**Crystals of three elements: density of states near the Fermi level, mean nearest-neighbour distance and density**

In this section we compare 14 crystals of three elements. With optB86b-vdW in VASP 6.6.1, we calculate their density of states near the Fermi level, mean nearest-neighbour distance and density, which the table lists. We do not calculate the mean atomic mass. We take it from the formula of each crystal.

| crystal | DOS within 0.2 eV of the Fermi level (states/eV per atom) | mean nearest-neighbour distance (Å) | mean atomic mass (u) | density (g/cm³) |
|---|---|---|---|---|
| CoNi2Si6 (Immm) | 0.163 | 2.319 | 38.31 | 4.89 |
| Ti3C2N (P-3m1) | 0.243 | 2.133 | 30.27 | 5.09 |
| Ni2IrSi6 (Immm) | 0.166 | 2.357 | 53.12 | 6.31 |
| TiTaCu2 (Pmm2) | 0.671 | 2.703 | 88.98 | 10.07 |
| Al2CuRu3 (P4/mmm) | 1.140 | 2.576 | 70.12 | 8.84 |
| CoRuSi4 (R-3m) | 0.323 | 2.320 | 45.39 | 5.44 |
| NiPdGe2 (Pmn2_1) | 0.290 | 2.432 | 77.59 | 8.54 |
| ZrHfC2 (R-3m) | 0.147 | 2.326 | 73.43 | 9.62 |
| Ta4Al3Ru (Im-3m) | 0.950 | 2.765 | 113.23 | 11.56 |
| Ga2Cd3Pt3 (Pmm2) | 0.327 | 2.612 | 132.74 | 12.20 |
| MnFeNi6 (P4/mmm) | 0.760 | 2.478 | 57.87 | 8.78 |
| NiCu2Pt (P4/mmm) | 1.297 | 2.584 | 95.22 | 12.75 |
| CoNiSn8 (C222) | 0.542 | 2.693 | 106.73 | 7.88 |
| NiCu2Ag (P4mm) | 0.536 | 2.519 | 73.41 | 9.56 |

The largest mean nearest-neighbour distance we find is that of Ta4Al3Ru, 2.765 Å, and the smallest mean nearest-neighbour distance is that of Ti3C2N, 2.133 Å. Most crystals follow one pattern here: the higher the mean atomic mass, the larger the mean nearest-neighbour distance. The trend breaks for NiPdGe2 and Al2CuRu3. Although the mean atomic mass of NiPdGe2 is higher (77.59 u, compared with 70.12 u for Al2CuRu3), the mean nearest-neighbour distance of NiPdGe2 is smaller (2.432 Å, compared with 2.576 Å).